Crystals that contain zinc: density and volume per atom

The values of density and volume per atom in this table are calculated, not measured. They come from r2SCAN+D3(BJ) runs in VASP 6.6.1 for 12 crystals that contain zinc.

```
crystal    structure  density (g/cm³)  volume per atom (Å³)
Zn2In2S5         R3m            4.419                  21.7
RbZn2AsSe      I-4m2            4.398                  28.0
ZnGa2S4        I-42m            3.885                  20.3
ZnSe        wurtzite            5.349                  22.4
Zn2PF          P-6m2            4.570                  16.4
ZnSn5O6         Pmm2            6.101                  17.1
ZnTe        wurtzite            5.705                  28.1
ZnSnN2         P-6m2            6.042                  14.6
MgZn3O4         Amm2            5.036                  11.7
ZnSnO2            Pm            6.113                  14.7
ZnSnO2          P4mm            5.406                  16.6
ZnCN2           R-3m            4.167                  10.5
```

ZnSnO2 (Pm) has the highest density in the table, at 6.113 g/cm³. ZnGa2S4 has the lowest, at 3.885 g/cm³. The volume per atom and the density show no clear relation in this table. To get the density, divide the mean atomic mass by the volume per atom. For mass in u and volume in Å³, the result times 1.6605 is in g/cm³. Averaged over the 4 crystals that contain tin, the density is 5.915 g/cm³. Averaged over all others, it is 4.691 g/cm³.